For 14 crystals of three elements, density, formation energy and mean nearest-neighbour distance were calculated with MACE-MPA-0, using MACE 0.3.16. The table gives the results.

| crystal | structure | density (g/cm³) | formation energy (eV/atom) | mean nearest-neighbour distance (Å) |
|---|---|---|---|---|
| HfSiO4 | I4_1/a | 7.55 | −3.285 | 1.75 |
| YAlO3 | P6_3/mmc | 4.51 | −3.382 | 1.95 |
| Zr3GeO8 | I-42m | 5.75 | −3.101 | 1.97 |
| Cu2SnO4 | spinel | 6.29 | −0.977 | 2.04 |
| ZrHfO4 | I4_1/a | 8.00 | −3.587 | 2.06 |
| Nb3V3S8 | Pm | 4.47 | −1.018 | 2.40 |
| SrLa2O4 | Cmcm | 5.80 | −3.325 | 2.42 |
| MnAl4Ni3 | P4/mmm | 5.74 | −0.565 | 2.50 |
| TlCuSe2 | I-42d | 6.65 | −0.239 | 2.51 |
| TiVSi2 | Pmmm | 4.73 | −0.418 | 2.56 |
| TaPdGe | P-62m | 12.51 | −0.358 | 2.56 |
| CaOs4Sb12 | Im-3 | 9.09 | −0.123 | 2.69 |
| Cd5Te4S | R3m | 5.30 | −0.492 | 2.79 |
| LaTlTe2 | R-3m | 6.38 | −1.189 | 3.32 |

The formation energy ranges from −3.587 eV/atom for ZrHfO4 to −0.123 eV/atom for CaOs4Sb12. Sorting by formation energy brings out a trend. A higher formation energy generally means a larger mean nearest-neighbour distance. Against the trend, TlCuSe2 has a higher formation energy than LaTlTe2, −0.239 eV/atom against −1.189 eV/atom, and a mean nearest-neighbour distance that is smaller, 2.51 Å against 3.32 Å. The same break shows for HfSiO4 against ZrHfO4. With the higher formation energy, −3.285 eV/atom against −3.587 eV/atom, HfSiO4 still has a mean nearest-neighbour distance that is smaller, 1.75 Å against 2.06 Å. The formation energy of HfSiO4 (−3.285 eV/atom) hardly differs from that of SrLa2O4 (−3.325 eV/atom). Their mean nearest-neighbour distance, at 1.75 Å and 2.42 Å, differs a good deal.